For each of 13 films that contain arsenic, the table shows the ionisation energy and minimum direct gap. These are calculated values (PW91, GPAW 26.7.0). Relaxation of the structures was done separately, with PBEsol.

```
crystal,crystal structure,film,ionisation energy (eV),minimum direct gap (eV)
NaSrAs(10-10),P-62m,13.5 Å,2.791,0.5
In6Sb2AsP3(010),Cm,13.0 Å,4.710,0.7
In2AsP(110),–,"8 Å, As at the surface",4.944,1.1
GaIn2As3(100),Imm2,8.4 Å,4.948,1.0
GaInAs2(100),Pmn2_1,8.3 Å,4.993,1.1
GaAlAs2(11-20),R3m,14.0 Å,5.040,1.2
Ga2InAs2P(11-20),P3m1,8.1 Å,5.117,1.3
Ga2AsP(11-20),R3m,5.9 Å,5.152,0.5
Ga3As2N(100),Imm2,7.5 Å,5.184,1.4
Al2Ga2In2As3P3(100),–,"8 Å, P at the surface",5.257,1.1
GaInAsP(11-20),P3m1,6.1 Å,5.337,1.4
AlGa2As2P(100),I-4m2,4.0 Å,5.456,1.7
Al2GaAsP2(11-20),P3m1,3.9 Å,5.777,2.1
```

Ga2InAs2P(11-20) and Ga2AsP(11-20) are almost level in ionisation energy, at 5.117 eV and 5.152 eV. In minimum direct gap they are well apart, at 1.3 eV and 0.5 eV. There is a clear tendency here. Where the ionisation energy is higher, the minimum direct gap is usually larger too. Ga2AsP(11-20) and In2AsP(110) run the other way. The ionisation energy of Ga2AsP(11-20), at 5.152 eV, is higher than the 4.944 eV of In2AsP(110), yet the minimum direct gap of Ga2AsP(11-20) is smaller, at 0.5 eV against 1.1 eV.